### A table of point defects in crystals that contain scandium with their defect formation energy, outward shift of the neighbours and maximum shift of a host atom

We start from a table of 9 point defects in crystals that contain scandium. The columns give the defect formation energy, outward shift of the neighbours and maximum shift of a host atom, which were obtained from MACE-MPA-0+D3(BJ) calculations run in MACE.

```
crystal	crystal structure	defect	defect formation energy (eV)	mean outward shift of neighbours (Å)	max. shift of a host atom (Å)
MgSc2S4	spinel	Mg-on-S antisite, cell of 28 atoms	4.2	0.525	1.923
Sc2Si2O7	C2/m	Sc vacancy, cell of 32 atoms	13.9	0.366	0.712
ScAlCl6	R3	Cl vacancy (site 2 of 2), cell of 31 atoms	2.9	0.353	0.383
NaScO2	R-3m	Sc vacancy, cell of 27 atoms	13.4	0.233	0.238
YScAlN3	P3m1	Al vacancy, cell of 23 atoms	7.2	0.143	0.212
ScAl6GaN8	C2/m	Al vacancy (site 2 of 3), cell of 47 atoms	5.9	0.140	0.165
YScAlInN4	P2/m	Y-on-Sc antisite, cell of 32 atoms	1.0	0.074	0.081
ScAlN2	R-3m	Al-on-Sc antisite, +2% biaxial strain in the (0001) plane, cell of 32 atoms	1.7	-0.069	0.080
Sc2Te3	R-3m	Sc vacancy, cell of 34 atoms	0.9	-0.005	0.071
```

There is a clear tendency here: where the maximum shift of a host atom is larger, the outward shift of the neighbours is usually larger too. A departure from this is found for the Al-on-Sc antisite in ScAlN2 and the Sc vacancy in Sc2Te3. Although the maximum shift of a host atom of the Al-on-Sc antisite in ScAlN2 is larger (0.080 Å versus 0.071 Å), its outward shift of the neighbours is smaller (-0.069 Å versus -0.005 Å). The mean maximum shift of a host atom is 0.184 Å for the 5 crystals that contain aluminium and 0.736 Å for those that do not. We treat the defects as neutral and take the energies for atoms exchanged with the pure elements.